Below are mean nearest-neighbour distance and density of 11 crystals of space group P2/m that contain sulfur, calculated with PBEsol using VASP. Mean atomic masses come straight from the formulas, not from the calculations.

| crystal | mean nearest-neighbour distance (Å) | mean atomic mass (u) | density (g/cm³) |
|---|---|---|---|
| Pb8SeS7 | 2.9537 | 122.6 | 7.8 |
| Sn4Pb2Se3S3 | 2.9379 | 101.9 | 6.6 |
| Cd3SeS2 | 2.7162 | 80.1 | 6.4 |
| La4SeSO4 | 2.5201 | 73.1 | 6.2 |
| HfCrAgS4 | 2.4560 | 66.7 | 5.7 |
| ScAg2SbS4 | 2.6478 | 63.8 | 5.5 |
| TaNbS5 | 2.2904 | 62.0 | 4.0 |
| ScInSeS2 | 2.5615 | 60.6 | 4.5 |
| ZrCrAgS4 | 2.4575 | 54.2 | 4.6 |
| TiCrAgS4 | 2.4120 | 48.0 | 4.4 |
| Li2ZrNiS4 | 2.3740 | 36.5 | 3.7 |

The density is highest for Pb8SeS7 and lowest for Li2ZrNiS4, at 7.8 g/cm³ and 3.7 g/cm³ respectively. As a rule, the entries with a higher mean atomic mass are also those with a higher density. TaNbS5 and ZrCrAgS4 go against this: TaNbS5 has the higher mean atomic mass of the two (62.0 u against 54.2 u), yet its density is lower, 4.0 g/cm³ against 4.6 g/cm³. TaNbS5 is the less dense of the two even with heavier atoms. The reason is the room they take, 25.644 Å³ per atom compared with 19.424 Å³ for ZrCrAgS4, because density is mass per atom over volume per atom. The 5 crystals that contain selenium have a mean density of 6.3 g/cm³, the others one of 4.7 g/cm³.